Calculated work function and density of states near the Fermi level, films with (111) faces

The table lists work function and density of states near the Fermi level for 9 films with (111) faces. I calculated all values with r2SCAN in the unnamed code.

| crystal | crystal structure | film | work function (eV) | DOS within 0.2 eV of the Fermi level (states/eV per atom) |
|---|---|---|---|---|
| V(111) | bcc | 12.0 Å | 3.8 | 1.597 |
| Th3Y(111) | Cu3Au type | 11.5 Å | 3.6 | 1.240 |
| La3In(111) | Cu3Au type | 11.7 Å | 3.1 | 1.204 |
| Ta(111) | – | 10 Å, Ta at the surface | 3.8 | 1.067 |
| Nb2Mo9(111) | – | 10 Å, Nb at the surface | 3.6 | 0.918 |
| Mo(111) | bcc | 8.1 Å | 4.0 | 0.682 |
| TiH2(111) | fluorite | 12.8 Å | 4.1 | 0.625 |
| Ti2Al3(111) | – | 12 Å, Ti at the surface | 4.4 | 0.584 |
| Al(111) | fcc | 11.7 Å | 4.2 | 0.465 |

Of all entries, V(111) has the highest density of states near the Fermi level (1.597 states/eV per atom) and Al(111) the lowest (0.465 states/eV per atom). Crystals with a higher density of states near the Fermi level mostly have a smaller work function. One exception: V(111) has a higher density of states near the Fermi level than La3In(111), 1.597 states/eV per atom against 1.204 states/eV per atom, but its work function is larger, 3.8 eV against 3.1 eV.